Here we look at 7 films with (010) faces that contain indium. For each one the table gives surface energy, mean nearest-neighbour distance, work function and density of states near the Fermi level, calculated with PBE using the unnamed code.

| crystal | crystal structure | film | surface energy (J/m²) | mean nearest-neighbour distance (Å) | work function (eV) | DOS within 0.2 eV of the Fermi level (states/eV per atom) |
|---|---|---|---|---|---|---|
| In2Ni3Sb2(010) | Cm | 6.1 Å | 0.90 | 2.5668 | 4.429 | 0.61 |
| In3Ag2Au3Pd4(010) | Imm2 | 18.9 Å | 0.93 | 2.8490 | 4.395 | 0.39 |
| In2Ni3Bi2(010) | C2/m | 10.4 Å | 0.82 | 2.6210 | 4.199 | 0.58 |
| Mg3ZnIn2(010) | P-62m | 5.0 Å | 0.56 | 2.9882 | 3.943 | 0.44 |
| InSn(010) | Cmme | 9.3 Å | 0.36 | 3.2516 | 3.917 | 0.50 |
| Sr4In2PN(010) | Amm2 | 5.9 Å | 0.65 | 2.7693 | 3.009 | 0.68 |
| La6MgIn(010) | Cm | 3.8 Å | 0.82 | 3.3195 | 2.909 | 1.73 |

Compare the columns for work function and mean nearest-neighbour distance. Where the work function is larger, the mean nearest-neighbour distance is mostly smaller. Mg3ZnIn2(010) and Sr4In2PN(010) go against this tendency. Mg3ZnIn2(010) has the larger work function of the two (3.943 eV and 3.009 eV), but its mean nearest-neighbour distance of 2.9882 Å is larger than that of Sr4In2PN(010), which is 2.7693 Å. The work function is largest for In2Ni3Sb2(010) (4.429 eV) and smallest for La6MgIn(010) (2.909 eV).